For 8 crystals of space group Pna2_1, the lattice parameter c, lattice parameter b and volume per atom were computed at the SevenNet-l3i5+D3(BJ) level with SevenNet 0.13.0. The values are given in the table.

```
crystal	c (Å)	b (Å)	volume per atom (Å³)
MgSiN2	4.99	6.45	10.588
ZnGeN2	5.21	6.45	11.486
MgGeN2	5.18	6.62	11.808
AlAgO2	5.45	7.00	12.836
SiO2	5.00	6.91	14.466
LiAlSe2	6.51	8.17	22.629
LiGaSe2	6.55	8.17	22.913
LiInSe2	6.82	8.38	25.826
```

In general, a larger lattice parameter b went together with a larger lattice parameter c, although not in every case. One deviation concerned SiO2 and ZnGeN2. Although SiO2 had the larger lattice parameter b, with 6.91 Å against 6.45 Å, its lattice parameter c (5.00 Å) was smaller than that of ZnGeN2 (5.21 Å). The extremes of the lattice parameter c were 6.82 Å for LiInSe2 and 4.99 Å for MgSiN2. In the series LiAlSe2 6.51 Å, LiGaSe2 6.55 Å, LiInSe2 6.82 Å, where only one element changed down its group, the lattice parameter c grew with each step.